# Table of entropy at 298 K, formation energy and c-axis thermal expansion coefficient at 300 K for crystals of space group P-3m1

For each of 9 crystals of space group P-3m1, the table records the entropy at 298 K, formation energy and c-axis thermal expansion coefficient at 300 K as calculated with PET-OMAD-S in UPET 0.3.1.

\begin{tabular}{lrrr}
\hline
crystal & entropy at 298 K (J/(K·mol of atoms)) & formation energy (eV/atom) & c-axis thermal expansion coefficient at 300 K (×10⁻⁶/K) \\
\hline
Hf2TaC2N & 20.5 & -1.29 & 6 \\
BaMg2P2 & 29.6 & -0.94 & 16 \\
Sr2CaBi2 & 48.6 & -0.88 & -5 \\
MgPb2SeS2 & 41.3 & -0.80 & 19 \\
SrZn2N2 & 24.9 & -0.40 & 11 \\
CaAl2Si2 & 25.2 & -0.30 & 7 \\
TaMoC2 & 18.5 & -0.20 & 1 \\
TiAl & 27.7 & -0.15 & 32 \\
Cs2PtC2 & 41.2 & -0.05 & -8 \\
\hline
\end{tabular}

The formation energy is highest for Cs2PtC2 and lowest for Hf2TaC2N, the two values being −0.05 eV/atom and −1.29 eV/atom. The formation energy and the c-axis thermal expansion coefficient at 300 K show no clear relation in this table.